# Change in volume per atom and distance to the site's neighbours of point defects in crystals that contain silicon

The table holds calculated change in volume per atom and distance to the site's neighbours of 7 point defects in crystals that contain silicon. Method: PBE. Program: GPAW 26.7.0.

| crystal | crystal structure | defect | change in volume (%) | mean distance to neighbours (Å) |
|---|---|---|---|---|
| Si5Ge8Sn3 | Pmm2 | Sb-doped, cell of 32 atoms | 2.587 | 2.6987 |
| Si7Ge | Pm | Bi-doped, cell of 32 atoms | 2.071 | 2.6748 |
| Si2Ge5Sn | Cm | 5% In | 1.328 | 2.6478 |
| Si4C | C2/m | 12.5% P | 1.212 | 1.8312 |
| FeSi | P2_13 | As-doped, cell of 32 atoms | 0.923 | 2.6027 |
| Si3C | P-4m2 | 4.17% P | -0.276 | 1.9568 |
| SiGe5 | Imm2 | 11.1% B | -1.623 | 2.1704 |

The distance to the site's neighbours is largest for Sb-doped Si5Ge8Sn3 (2.6987 Å) and smallest for Si4C with 12.5% P (1.8312 Å). Where the distance to the site's neighbours is larger, the change in volume per atom is mostly larger too. Compare SiGe5 with 11.1% B and Si4C with 12.5% P. For SiGe5 with 11.1% B, the distance to the site's neighbours is 2.1704 Å, for Si4C with 12.5% P it is 1.8312 Å. So the distance to the site's neighbours of SiGe5 with 11.1% B is larger. But the change in volume per atom of SiGe5 with 11.1% B, -1.623 %, is smaller than that of Si4C with 12.5% P, 1.212 %. For the 4 crystals that contain germanium, the distance to the site's neighbours averages 2.5479 Å. For the remaining crystals it averages 2.1302 Å.